Crystals that contain magnesium: computed mean nearest-neighbour distance and band gap

The following mean nearest-neighbour distance and band gap of 10 crystals that contain magnesium were calculated with GPAW at the WC level.

```
crystal            mean nearest-neighbour distance (Å)  band gap (eV)
MgF2 (rutile)                                   1.9861            7.0
MgO (rock salt)                                 2.1103            4.6
Mg2GeO4 (spinel)                                1.8774            3.1
Mg6SeS5 (P3m1)                                  2.4550            2.6
Mg3ZnO4 (P4/mmm)                                2.1058            2.6
Mg3As2 (P-3m1)                                  2.6680            0.9
MgSe2 (R-3m)                                    2.5006            0.0
LiMg2Tl (Heusler)                               2.9920            0.0
Mg3Au (P6_3/mmc)                                2.9156            0.0
MgTe2 (R-3m)                                    2.8306            0.0
```

A larger mean nearest-neighbour distance generally goes with a smaller band gap across these crystals. Compare MgF2 with Mg2GeO4: the mean nearest-neighbour distance is 1.9861 Å against 1.8774 Å, while the band gap is 7.0 eV against 3.1 eV, so the band gap of MgF2 is larger despite its larger mean nearest-neighbour distance.